A survey of band gap, volume per atom and density in crystals of space group R3m that contain sulfur

Calculations with optPBE-vdW in VASP supplied the band gap, volume per atom and density for the 9 crystals of space group R3m that contain sulfur listed here. No calculation was needed for the mean atomic mass, which is fixed by the composition of each crystal.

```
crystal    mean atomic mass (u)  band gap (eV)  volume per atom (Å³)  density (g/cm³)
WS2                       82.65           1.15                  18.9             7.26
TaNb3S8                   59.68           0.00                  20.3             4.88
TaS2                      81.69           0.00                  20.4             6.67
ZnS                       48.72           1.99                  20.4             3.96
NbS2                      52.34           0.00                  20.3             4.29
Ta3NbS8                   74.35           0.00                  20.4             6.06
Sn4TeSeS6                 72.81           0.22                  26.2             4.61
CuCSN                     30.41           2.27                  17.7             2.85
CSO                       20.02           4.63                  21.6             1.54
```

Crystals with a higher density tend, on the whole, to have a smaller band gap. The trend fails for WS2 against NbS2: WS2 leads in density (7.26 g/cm³ against 4.29 g/cm³), but its band gap is larger (1.15 eV against 0.00 eV). A mean band gap of 0.00 eV is found for the 3 entries that contain niobium, compared with 1.71 eV for the rest.